Computed band gap and mean nearest-neighbour distance for a set of films that contain phosphorus

The following table gathers calculated values of the band gap and mean nearest-neighbour distance for 15 films that contain phosphorus. All of them come from r2SCAN+rVV10 calculations carried out in the unnamed code.

| crystal | crystal structure | film | band gap (eV) | mean nearest-neighbour distance (Å) |
|---|---|---|---|---|
| AlP(10-10) | wurtzite | 6.7 Å | 2.15 | 2.30 |
| Al4GaP5(100) | Imm2 | 7.8 Å | 1.72 | 2.33 |
| AlGa3PN3(010) | Cm | 5.0 Å | 1.68 | 1.92 |
| Al5As3P2(11-20) | R3m | 8.0 Å | 1.56 | 2.38 |
| GaP(110) | zinc blende | 7.8 Å | 1.46 | 2.33 |
| LaZnPO(100) | P4/nmm | 12.0 Å | 1.39 | 2.35 |
| Al3GaP2N2(11-20) | P3m1 | 8.7 Å | 1.34 | 2.03 |
| HgP4(010) | P2_1/c | 15.6 Å | 0.70 | 2.25 |
| BP(110) | zinc blende | 16.1 Å | 0.60 | 1.94 |
| CoP2(010) | P2_1/c | 5.5 Å | 0.47 | 2.16 |
| BeCdSn2P4(100) | I-4 | 14.2 Å | 0.17 | 2.31 |
| YP5(001) | P2_1/m | 5.2 Å | 0.00 | 2.24 |
| Ta2BP(11-20) | R-3m | 5.0 Å | 0.00 | 2.29 |
| ScAl2GaP4(110) | P4/mmm | 12.9 Å | 0.00 | 2.49 |
| GaNi7P2(100) | I4/mmm | 5.4 Å | 0.00 | 2.24 |

The mean nearest-neighbour distance spans a range from 1.92 Å for AlGa3PN3(010) to 2.49 Å for ScAl2GaP4(110). In this table, the band gap and the mean nearest-neighbour distance show no clear relation to each other.